# Project table of point defects in crystals that contain nitrogen with outward shift of the neighbours and maximum shift of a host atom

This table holds the outward shift of the neighbours and maximum shift of a host atom for 12 point defects in crystals that contain nitrogen. None of it is measured: the numbers were computed with PET-OMat-S, using UPET.

| crystal | crystal structure | defect | mean outward shift of neighbours (Å) | max. shift of a host atom (Å) |
|---|---|---|---|---|
| GaIn3AsN3 | P3m1 | Ga vacancy, cell of 31 atoms | 0.291 | 0.689 |
| Ga2AsN | P3m1 | Ga vacancy (4-fold site), cell of 35 atoms | 0.087 | 0.471 |
| In2AsN | R3m | In vacancy (3-fold site), −2% biaxial strain in the (0001) plane, cell of 27 atoms | 0.413 | 0.417 |
| InAlN2 | I-42d | N vacancy, cell of 31 atoms | 0.224 | 0.227 |
| ScInN2 | R-3m | Sc vacancy, cell of 27 atoms | 0.177 | 0.177 |
| YScAl2N4 | P2/m | Al-on-Y antisite, cell of 32 atoms | −0.158 | 0.174 |
| Hf4TiN5 | C2/m | Hf vacancy (site 2 of 2), cell of 29 atoms | 0.095 | 0.134 |
| ZrHfTiN3 | P2/m | Ti vacancy (site 1 of 2), cell of 23 atoms | 0.099 | 0.100 |
| Si3Ge3N8 | R3 | Si-on-Ge antisite, cell of 28 atoms | −0.092 | 0.098 |
| Hf3InN4 | Pm-3m | Hf-on-In antisite, cell of 32 atoms | −0.003 | 0.054 |
| Hf2Ti2CN3 | R-3m | C vacancy, cell of 31 atoms | 0.045 | 0.048 |
| Zr3InN2 | P6_3/mmc | Zr-on-In antisite, cell of 36 atoms | 0.007 | 0.032 |

Of all the entries, the In vacancy in In2AsN has the largest outward shift of the neighbours, at 0.413 Å, and the Al-on-Y antisite in YScAl2N4 has the smallest, at −0.158 Å. Crystals with a larger maximum shift of a host atom tend to have a larger outward shift of the neighbours as well, though this is a tendency and not a strict rule.

An exception to watch for is the Al-on-Y antisite in YScAl2N4. Its maximum shift of a host atom of 0.174 Å is above the 0.048 Å of the C vacancy in Hf2Ti2CN3, and still its outward shift of the neighbours (−0.158 Å) is smaller than that of the C vacancy in Hf2Ti2CN3 (0.045 Å). A further exception comes from comparing the Ga vacancy in Ga2AsN with the Sc vacancy in ScInN2. For maximum shift of a host atom, the Ga vacancy in Ga2AsN reaches 0.471 Å and the Sc vacancy in ScInN2 reaches 0.177 Å, so the maximum shift of a host atom of the Ga vacancy in Ga2AsN is larger. Even so, the outward shift of the neighbours of the Ga vacancy in Ga2AsN (0.087 Å) is smaller than that of the Sc vacancy in ScInN2 (0.177 Å).